**Crystals that contain nitrogen: calculated band gaps**

Below are 9 crystals that contain nitrogen. Their band gaps come from LDA calculations carried out in ABINIT 10.8.3. All structures were taken after a relaxation with r2SCAN. The mean atomic mass was obtained from the chemical formula rather than from the calculations.

```
crystal     structure  mean atomic mass (u)  band gap (eV)
TiNbN2           R-3m                  42.2            0.0
ScN          P6_3/mmc                  29.5            0.3
Zr3Si3N8           R3                  33.6            2.4
GaInSb2N4          Pm                  60.5            0.0
VWN2            P-6m2                  65.7            0.0
GaAl3N4          R-3m                  25.8            3.0
Sc3GaIn4N8       P3m1                  48.5            0.9
TaNbVN3          P3m1                  61.1            0.0
YAlIn2N4         Pmm2                  50.2            0.2
```

The mean atomic mass and the band gap tend to move in opposite directions: a higher mean atomic mass usually means a smaller band gap. For YAlIn2N4 and TiNbN2, the mean atomic mass is 50.2 u and 42.2 u, and the band gap is 0.2 eV and 0.0 eV. Here the crystal with the higher mean atomic mass has the larger band gap, against the tendency.